The following table gives the maximum atomic spin moment and formation energy of 12 crystals of space group P2/m that contain oxygen, as calculated with PBE in SIESTA 5.4.2. The mean atomic mass given in the table was not a result of the calculations but followed directly from the chemical formula.

```
crystal,max. spin moment of an atom (μB),formation energy (eV/atom),mean atomic mass (u)
Cd2FeAgO4,3.75,-0.8516,56.6
NbMo3O8,1.88,-1.9809,42.4
TiV3O8,1.16,-2.5717,27.4
TiTaV2O8,1.36,-2.6818,38.2
TiTa3O8,0.53,-2.7498,59.9
TiTa2VO8,1.99,-2.7733,49.1
Hf2TiMoO8,1.65,-2.9645,52.4
Ti3VO8,0.97,-3.0020,26.9
Hf2TiVO8,1.00,-3.1047,48.6
Ti3TaO8,0.32,-3.1054,37.7
Hf2TiNbO8,0.30,-3.1657,52.1
Hf2TiTaO8,0.49,-3.2027,59.5
```

Of the crystals in the table, Cd2FeAgO4 had the largest maximum atomic spin moment, at 3.75 μB, and Hf2TiNbO8 the smallest, at 0.30 μB. A tendency was apparent for the maximum atomic spin moment to be larger in crystals whose formation energy was higher. An exception to this tendency was TiV3O8: its formation energy was higher than that of TiTa2VO8 (−2.5717 eV/atom against −2.7733 eV/atom), yet its maximum atomic spin moment was smaller (1.16 μB against 1.99 μB). No uniform direction of change in the maximum atomic spin moment was found down the group, as the series Hf2TiVO8 1.00 μB, Hf2TiNbO8 0.30 μB, Hf2TiTaO8 0.49 μB showed. Although the formation energy of TiTa3O8, −2.7498 eV/atom, was close to that of TiTa2VO8, −2.7733 eV/atom, their maximum atomic spin moment differed markedly, at 0.53 μB and 1.99 μB.